Here we list minimum direct gaps for 10 crystals of space group Cmm2. The calculations used HSE06@PBE and were run in GPAW. The structures used here come from an earlier relaxation with PBE. Note on mean atomic mass: it is derived from the formula alone.

| crystal | mean atomic mass (u) | minimum direct gap (eV) |
|---|---|---|
| Cs3Rb2KBr3Cl3 | 80 | 5.42 |
| Hf2SiSnO8 | 53 | 4.52 |
| Hf2SiGeO8 | 49 | 4.39 |
| Si2GeSnO8 | 31 | 3.98 |
| SiGe2SnO8 | 35 | 3.20 |
| SiGeSn2O8 | 39 | 2.94 |
| WMoO6 | 47 | 2.74 |
| BaZrAg2Te4 | 119 | 2.48 |
| Zn6Cd2Te2SeS5 | 69 | 1.68 |
| Si7Ge | 34 | 0.94 |

In this table, the mean atomic mass says little about the minimum direct gap. The largest minimum direct gap belongs to Cs3Rb2KBr3Cl3 (5.42 eV). The smallest minimum direct gap belongs to Si7Ge (0.94 eV).